**Table of calculated change in volume per atom and distance to the site's neighbours: point defects in crystals that contain boron**

The following table gives the change in volume per atom and distance to the site's neighbours of 12 point defects in crystals that contain boron, as calculated in UPET with PET-OMat-S.

| crystal | crystal structure | defect | change in volume (%) | mean distance to neighbours (Å) |
|---|---|---|---|---|
| AlBN2 | P3m1 | 25% C, −1% biaxial strain in the (0001) plane | 2.8 | 1.82 |
| CoNi3B2 | Fmm2 | 8.33% Cu | 0.6 | 2.48 |
| Co2B | I4/mcm | C-doped, cell of 24 atoms | -0.4 | 2.12 |
| NiB | Cmcm | 25% Cu | 3.1 | 2.21 |
| WB | I4_1/amd | 6.25% P | 2.1 | 2.10 |
| BN | wurtzite | Si-doped, cell of 48 atoms | 2.3 | 1.70 |
| Fe2B | I4/mcm | 12.5% C | -0.3 | 2.16 |
| AlB2P3 | Cmc2_1 | Ge-doped, cell of 72 atoms | -0.1 | 2.37 |
| B3AsP2 | Imm2 | S-doped, cell of 30 atoms | -1.3 | 2.02 |
| CrB4 | Pnnm | 6.25% S | 4.9 | 2.03 |
| MgBC | P-6m2 | 8.33% Cl | 5.3 | 2.20 |
| Fe3NiB2 | Cmcm | Zn-doped, cell of 24 atoms | 1.2 | 2.53 |

There is no clear connection between the distance to the site's neighbours and the change in volume per atom of these crystals.